## Elemental crystals: density of states near the Fermi level and Fermi velocity

For 13 elemental crystals the table gives density of states near the Fermi level and Fermi velocity. The numbers were calculated with PBEsol, run in ABINIT 10.8.3. Structure relaxation was done first, with PBE, and the values here build on those structures.

| crystal | structure | DOS within 0.2 eV of the Fermi level (states/eV per atom) | mean Fermi velocity (×10⁵ m/s) |
|---|---|---|---|
| Lu | hcp | 1.73 | 2.953 |
| Ti | I4/mmm | 2.02 | 3.062 |
| Co | I4/mmm | 1.35 | 3.354 |
| Co | hcp | 0.88 | 3.659 |
| Ga | Cmce | 0.23 | 7.420 |
| Li | hcp | 0.49 | 7.659 |
| Ag | hcp | 0.30 | 12.977 |
| Sn | Pm-3m | 0.60 | 13.077 |
| Au | fcc | 0.30 | 13.119 |
| Ag | P6_3/mmc | 0.28 | 13.556 |
| Ag | I4/mmm | 0.28 | 13.835 |
| Ag | fcc | 0.28 | 13.864 |
| Ga | bcc | 0.42 | 15.635 |

Fermi velocity and density of states near the Fermi level roughly move against each other: where the Fermi velocity is higher, the density of states near the Fermi level is mostly lower. The trend fails for Ga (bcc) and Ga (Cmce). Ga (bcc) leads in Fermi velocity, 15.635 ×10⁵ m/s to 7.420 ×10⁵ m/s, and yet its density of states near the Fermi level of 0.42 states/eV per atom is higher than the 0.23 states/eV per atom of Ga (Cmce). Averaged over the 4 crystals that contain silver, the density of states near the Fermi level is 0.29 states/eV per atom, against 0.89 states/eV per atom for the rest. The highest density of states near the Fermi level belongs to Ti, at 2.02 states/eV per atom, and the lowest density of states near the Fermi level to Ga (Cmce), at 0.23 states/eV per atom.